Using GPAW with r2SCAN, the outward shift of the neighbours and maximum shift of a host atom were calculated for 16 point defects in crystals that contain germanium, and the results are collected below.

| crystal | crystal structure | defect | mean outward shift of neighbours (Å) | max. shift of a host atom (Å) |
|---|---|---|---|---|
| Si2Ge3C | P3m1 | C vacancy, cell of 23 atoms | −0.236 | 1.306 |
| Ge5C | P3m1 | C vacancy, cell of 23 atoms | −0.211 | 1.253 |
| Si3Ge2Sn2C3 | P3m1 | Si vacancy (site 3 of 3), cell of 29 atoms | 0.977 | 0.977 |
| Ge3C | R3m | Ge vacancy (next to 1 C), cell of 27 atoms | 0.091 | 0.510 |
| Ti3GeO8 | Cm | O vacancy (site 4 of 8), cell of 35 atoms | 0.065 | 0.498 |
| SiGe3O8 | C2 | O vacancy (site 3 of 4), cell of 23 atoms | −0.278 | 0.387 |
| SiGe7 | R3m | Ge vacancy (site 3 of 7), cell of 31 atoms | −0.157 | 0.386 |
| SiGe2 | P3m1 | Ge vacancy (site 6 of 8), cell of 35 atoms | −0.341 | 0.384 |
| Si5Ge7 | R3 | Si vacancy (site 5 of 5), cell of 23 atoms | −0.185 | 0.345 |
| GeSnSeS | R3m | Sn vacancy, cell of 27 atoms | 0.136 | 0.269 |
| LiPd2Ge | Heusler | Pd-on-Ge antisite, cell of 32 atoms | 0.124 | 0.124 |
| CaGe2 | R-3m | Ca vacancy, cell of 23 atoms | −0.021 | 0.085 |
| Si4GeC3 | Amm2 | Ge-on-Si antisite (next to 2 C), cell of 32 atoms | 0.060 | 0.081 |
| Si3GeO8 | Cmmm | Ge-on-Si antisite (site 2 of 2), cell of 24 atoms | 0.062 | 0.078 |
| Ge2SiN4 | spinel | Si-on-Ge antisite, cell of 28 atoms | −0.062 | 0.070 |
| GeC | zinc blende | C vacancy, cell of 31 atoms | −0.043 | 0.043 |

No clear relation between maximum shift of a host atom and outward shift of the neighbours is evident in this table. Separating the table into the 6 crystals that contain carbon and the rest gives mean values of maximum shift of a host atom of 0.695 Å and 0.263 Å, respectively.